The following table gives calculated values for the change in volume per atom and distance to the site's neighbours of 14 arsenic-doped crystals that contain tin. All values come from PBEsol calculations performed in VASP.

```
crystal     crystal structure                                                              defect  change in volume (%)  mean distance to neighbours (Å)
Si5Ge2Sn5                Pmm2                                          As-doped, cell of 24 atoms                  1.00                             2.59
Si5Sn                    P3m1                                          As-doped, cell of 24 atoms                 −2.50                             2.42
Sn2TeSe                  R-3m                                          As-doped, cell of 28 atoms                 −0.32                             2.89
Li4Mg2SiSn               Cmm2                                          As-doped, cell of 32 atoms                 −1.53                             3.04
Si3Sn                     R3m  As-doped, +3% biaxial strain in the (0001) plane, cell of 28 atoms                 −0.27                             2.62
Si4SnC5                 I-4m2                                          As-doped, cell of 50 atoms                  2.70                             2.25
Sn2SeO3                  R-3m                                          As-doped, cell of 24 atoms                  0.79                             2.66
Si3SnO8                  Cmmm                                          As-doped, cell of 48 atoms                  5.22                             2.22
SiGeSn2                  P3m1                                          As-doped, cell of 32 atoms                 −0.92                             2.62
SnSb                rock salt                                          As-doped, cell of 32 atoms                 −0.74                             2.95
SnGeSiC                  P3m1                                          As-doped, cell of 36 atoms                 −0.64                             2.17
TiSn3S8                  R-3m                                          As-doped, cell of 24 atoms                  1.57                             2.72
Ta6GeSn                  Pm-3                                          As-doped, cell of 32 atoms                 −0.13                             2.89
Ge7Sn                    P3m1                                          As-doped, cell of 32 atoms                 −0.81                             2.52
```

In these data the distance to the site's neighbours shows no consistent dependence on the change in volume per atom. Those 8 crystals in the table that contain silicon average 2.49 Å in distance to the site's neighbours, while the others average 2.77 Å.